The table below lists the shear modulus, lattice parameter a and maximum zone-centre phonon frequency without LO shift of 12 crystals with the Heusler structure, as calculated with PET-MAD-S 1.6 in UPET. The values of mean atomic mass were taken from the formulas and are not outputs of the calculations.

\begin{tabular}{lrrrr}
\hline
crystal & shear modulus (GPa) & a (Å) & mean atomic mass (u) & max. phonon at Γ, no LO shift (cm⁻¹) \\
\hline
TiAlRu2 & 97.51 & 6.054 & 69 & 314.7 \\
RuWMo2 & 62.83 & 6.253 & 119 & 169.0 \\
Cu2AgRh & 39.53 & 5.997 & 84 & 208.7 \\
LiAlAg2 & 37.10 & 6.292 & 62 & 365.0 \\
Ca2AuP & 30.62 & 7.118 & 77 & 193.0 \\
LiIn2Pd & 30.12 & 6.558 & 86 & 310.3 \\
Sr2AuP & 28.33 & 7.500 & 101 & 158.6 \\
Cu2AgSn & 24.82 & 6.305 & 88 & 154.3 \\
Ba2AuP & 22.28 & 7.877 & 126 & 142.3 \\
Ca2AgSb & 22.12 & 7.543 & 77 & 172.2 \\
ScAuHg2 & 21.47 & 6.830 & 161 & 159.7 \\
TiTaNb2 & 19.51 & 6.592 & 104 & 211.8 \\
\hline
\end{tabular}

Of the crystals in the table, TiAlRu2 has the highest shear modulus, at 97.51 GPa, and TiTaNb2 has the lowest, at 19.51 GPa. As a rule, though not without exceptions, the crystals with the larger lattice parameter a are those with the lower shear modulus. This does not hold for Ca2AuP and Cu2AgSn. The lattice parameter a is 7.118 Å for Ca2AuP and 6.305 Å for Cu2AgSn, whereas the shear modulus is 30.62 GPa for Ca2AuP and 24.82 GPa for Cu2AgSn, so that the shear modulus of Ca2AuP is higher. A monotonic decrease in shear modulus is seen down the group in the series Ca2AuP 30.62 GPa, Sr2AuP 28.33 GPa, Ba2AuP 22.28 GPa. The lattice parameter a is nearly the same for TiAlRu2 and Cu2AgRh (6.054 Å and 5.997 Å), but their shear moduli differ clearly, at 97.51 GPa and 39.53 GPa.